### Results for crystals that contain oxygen: formation energy, volume per atom, minimum direct gap and density

The following table holds the formation energy, volume per atom, minimum direct gap and density of 8 crystals that contain oxygen. All values come from calculations with LDA in CP2K 2026.2.

| crystal | formation energy (eV/atom) | volume per atom (Å³) | minimum direct gap (eV) | density (g/cm³) |
|---|---|---|---|---|
| YAlO3 (P6_3/mmc) | −3.608 | 11.35 | 4.17 | 4.8 |
| ScGaO3 (Cm) | −2.940 | 10.87 | 2.94 | 5.0 |
| LaMgScO4 (I4mm) | −3.197 | 11.86 | 2.81 | 5.4 |
| GaInBi2O6 (P-6m2) | −1.514 | 14.16 | 1.72 | 8.2 |
| ZnSn3O4 (P4mm) | −1.315 | 16.53 | 1.46 | 6.1 |
| AlInCu2O4 (R-3m) | −1.705 | 11.51 | 1.38 | 6.0 |
| MgZn3O4 (R3m) | −1.907 | 11.56 | 1.01 | 5.1 |
| Ti2CO2 (I-4m2) | −1.936 | 11.88 | 0.70 | 3.9 |

The density and the formation energy tend to move together: where the density is higher, the formation energy is usually higher too. A case that does not fit is the comparison of LaMgScO4 (density 5.4 g/cm³, formation energy −3.197 eV/atom) with Ti2CO2 (density 3.9 g/cm³, formation energy −1.936 eV/atom), where the higher density is accompanied by a lower formation energy. Among the crystals, GaInBi2O6 reaches the highest density with 8.2 g/cm³, while Ti2CO2 shows the lowest density with 3.9 g/cm³.